The table lists the effective electron mass and band gap of 7 crystals that contain gallium, all calculated with r2SCAN in the unnamed plane-wave code. The calculations use crystal structures that had already been relaxed with another method, PBE.

```
crystal     structure  electron mass (mₑ)  band gap (eV)
Sc7GaN8          C2/m                0.30          0.609
Al2GaTe2S2         Pm                0.70          0.623
Sc3Ga2N5         C2/m                0.50          1.553
GaInO3            R-3                0.20          2.087
Ga3InO6            Cm                0.23          2.278
AlGa2InO6          Cm                0.27          2.777
KGaF4           I-4m2                0.67          6.024
```

In this table, the band gap and the effective electron mass show no clear relation to each other. If we separate the 3 crystals that contain indium from the rest, their mean effective electron mass is 0.23 mₑ, compared with 0.54 mₑ for the rest. The effective electron mass ranges from 0.20 mₑ for GaInO3 up to 0.70 mₑ for Al2GaTe2S2.